## A comparison of maximum shift of a host atom and defect formation energy across point defects in crystals that contain magnesium

The maximum shift of a host atom and defect formation energy of 9 point defects in crystals that contain magnesium are given in the table below. None of these values is measured: each was calculated with SevenNet-l3i5+D3(BJ) in SevenNet.

```
crystal    crystal structure                                               defect  max. shift of a host atom (Å)  defect formation energy (eV)
MgSnO2                P2_1/m                    Sn interstitial, cell of 33 atoms                          1.556                          1.53
MgCdS2                  P3m1                         Mg vacancy, cell of 35 atoms                          0.244                          4.82
Mg4ZnO5                 R-3m           Mg vacancy (site 2 of 2), cell of 39 atoms                          0.143                          7.56
Mg2H2O3                P-3m1                     O interstitial, cell of 29 atoms                          1.035                          1.50
MgZn4O5                   Cm            O vacancy (site 1 of 5), cell of 29 atoms                          0.250                          4.05
Mg3ZnS3O                Amm2           Mg vacancy (next to 2 O), cell of 31 atoms                          0.511                          4.64
MgSn2Br6               P-31m                         Sn vacancy, cell of 26 atoms                          0.432                          1.30
MgSn3O4                 Pmm2  O vacancy (next to 2 Mg and 2 Sn), cell of 31 atoms                          0.112                          4.29
Mg2GeSnN4                 Pc            N vacancy (site 2 of 4), cell of 31 atoms                          0.309                          2.66
```

The maximum shift of a host atom is largest for the Sn interstitial in MgSnO2, at 1.556 Å, and smallest for the O vacancy in MgSn3O4, at 0.112 Å. There is a general tendency for the defect formation energy to be lower where the maximum shift of a host atom is larger. One exception concerns the Sn interstitial in MgSnO2 and the Sn vacancy in MgSn2Br6. The maximum shift of a host atom is larger for the Sn interstitial in MgSnO2 (1.556 Å) than for the Sn vacancy in MgSn2Br6 (0.432 Å), while the defect formation energy of the Sn interstitial in MgSnO2, at 1.53 eV, is higher than that of the Sn vacancy in MgSn2Br6, at 1.30 eV. Another case that does not fit is the Mg vacancy in MgCdS2 against the O vacancy in MgSn3O4. Although the Mg vacancy in MgCdS2 has the larger maximum shift of a host atom, at 0.244 Å rather than 0.112 Å, its defect formation energy of 4.82 eV is higher than the 4.29 eV calculated for the O vacancy in MgSn3O4. In these results the defects are neutral, and the energies correspond to atoms being exchanged with the pure elements.